Listed below are density of states near the Fermi level and work function of 8 films that contain germanium. Every value was calculated with r2SCAN using GPAW. The crystal structures were relaxed beforehand with another method, PBEsol.

<table>
<tr><th>crystal</th><th>crystal structure</th><th>film</th><th>DOS within 0.2 eV of the Fermi level (states/eV per atom)</th><th>work function (eV)</th></tr>
<tr><td>Cu2GeTe3(010)</td><td>–</td><td>13 Å, Te at the surface</td><td>0.15</td><td>4.7</td></tr>
<tr><td>Pt5Si4Ge(110)</td><td>–</td><td>8 Å, Ge at the surface</td><td>0.42</td><td>4.8</td></tr>
<tr><td>WMoSi2Ge2(110)</td><td>C2/m</td><td>9.0 Å</td><td>0.45</td><td>5.0</td></tr>
<tr><td>Ti5Si2Ge8(010)</td><td>–</td><td>11 Å, Si at the surface</td><td>0.49</td><td>4.7</td></tr>
<tr><td>Ti2Si3Ge(010)</td><td>P2/c</td><td>8.3 Å</td><td>0.52</td><td>4.6</td></tr>
<tr><td>ZrNiGe2(100)</td><td>Pmn2_1</td><td>5.9 Å</td><td>0.52</td><td>4.2</td></tr>
<tr><td>TiMoSi2Ge2(100)</td><td>C2</td><td>6.3 Å</td><td>0.60</td><td>4.4</td></tr>
<tr><td>TaGe2(0001)</td><td>P6_222</td><td>6.7 Å</td><td>0.60</td><td>4.3</td></tr>
</table>

The work function is largest for WMoSi2Ge2(110) (5.0 eV) and smallest for ZrNiGe2(100) (4.2 eV). On the whole, the crystals with a larger work function are those with a lower density of states near the Fermi level, with some exceptions. WMoSi2Ge2(110) runs against this: its work function is larger than that of Cu2GeTe3(010) (5.0 eV against 4.7 eV), yet its density of states near the Fermi level, 0.45 states/eV per atom, is higher than the 0.15 states/eV per atom of Cu2GeTe3(010). Likewise, TiMoSi2Ge2(100) has a larger work function than ZrNiGe2(100) (4.4 eV vs. 4.2 eV), and still the density of states near the Fermi level of TiMoSi2Ge2(100), 0.60 states/eV per atom, is higher than that of ZrNiGe2(100), 0.52 states/eV per atom. Taking the 5 crystals that contain silicon as one group, their mean work function is 4.7 eV, against 4.4 eV for the rest.